**Calculated maximum shift of a host atom and outward shift of the neighbours of sulfur vacancies**

The values in this table come from MACE-MPA-0 calculations in MACE 0.3.16 and cover the maximum shift of a host atom and outward shift of the neighbours of 10 sulfur vacancies.

| crystal | crystal structure | defect | max. shift of a host atom (Å) | mean outward shift of neighbours (Å) |
|---|---|---|---|---|
| NbW2S6 | – | S vacancy (next to 1 Nb and 2 W), sheet, cell of 26 atoms | 0.18 | 0.1 |
| GaS | – | S vacancy, sheet, cell of 35 atoms | 0.36 | -0.3 |
| Cu6SeS5 | P3m1 | S vacancy (site 1 of 5), cell of 35 atoms | 0.59 | 0.4 |
| Mg4TeSe2S | Cm | S vacancy, cell of 31 atoms | 0.47 | -0.3 |
| La4MgS6O | P6_3mc | S vacancy (5-fold site), cell of 23 atoms | 0.31 | 0.1 |
| Co3Sn2S2 | R-3m | S vacancy, cell of 27 atoms | 0.22 | 0.0 |
| HfSn3S8 | R-3m | S vacancy (next to 3 Sn), cell of 23 atoms | 0.48 | 0.1 |
| MgZn5Te2S4 | P3m1 | S vacancy (site 2 of 4), cell of 35 atoms | 0.74 | 0.0 |
| PbS | rock salt | S vacancy, cell of 31 atoms | 0.05 | 0.1 |
| WMoS4 | – | S vacancy (next to 2 Mo and 1 W), sheet, cell of 35 atoms | 0.06 | 0.0 |

We find no clear link between the maximum shift of a host atom and the outward shift of the neighbours in this set. The maximum shift of a host atom ranges from 0.05 Å for the S vacancy in PbS to 0.74 Å for the S vacancy in MgZn5Te2S4. The 3 crystals that contain magnesium have a mean maximum shift of a host atom of 0.51 Å, the others a mean of 0.28 Å.